## Crystals that contain fluorine: band gaps

For 7 crystals that contain fluorine I have computed the band gaps with PBEsol, using ABINIT 10.8.3. The results are collected in the table below. I did not relax the structures with the method used for the properties but beforehand, with PBE. The mean atomic mass in the table is not a result of the calculations. It follows directly from the chemical formula.

```
crystal    structure  band gap (eV)  mean atomic mass (u)
SrCaF4        P4/mmm           6.64                    34
TlO4F          F-43m           0.00                    48
Rb2BrF        P4/mbm           3.49                    67
Rb4BrClF2       P4/m           3.56                    62
Ca2PbF6        P-3m1           4.71                    45
AgAuF4        I4/mcm           0.99                    63
Sr2CaMgF8     I4/mmm           6.04                    33
```

No crystal in the table exceeds SrCaF4 in band gap (6.64 eV), and none falls below TlO4F (0.00 eV). Looking down the table, I see that the crystals with a higher mean atomic mass mostly show a smaller band gap. Consider Rb2BrF and TlO4F. The mean atomic mass is 67 u for Rb2BrF and 48 u for TlO4F, so Rb2BrF has the higher mean atomic mass. Its band gap, however, is larger: 3.49 eV, as against 0.00 eV.